### Results for crystals that contain niobium: elastic constant C11 and density

The table below lists the elastic constant C11 and density of 11 crystals that contain niobium, as calculated with MACE-MPA-0 in MACE.

```
crystal             C11 (GPa)  density (g/cm³)
Nb3In (Pm-3n)          180.88             8.64
SrNb3C6 (R3m)          293.60             5.72
Nb3Co2Cu (P4/mmm)      218.56             8.74
NbFe3 (Cu3Au type)     109.04             8.59
TaNb3N4 (P3m1)         272.32             8.32
SrNb3S6 (R3m)          160.48             4.63
ZrNb2CN2 (P-3m1)       401.85             7.57
NbMoSiC (P3m1)         300.05             7.30
Nb2SbC (P6_3/mmc)      276.22             8.24
Nb2SiN3 (P-3m1)        489.63             7.00
TaNbW3 (I4mm)          505.58            16.28
```

Sorting the table by elastic constant C11 does not bring the density into any recognisable order. The highest elastic constant C11 in this set belongs to TaNbW3 (505.58 GPa), and the lowest elastic constant C11 belongs to NbFe3 (109.04 GPa).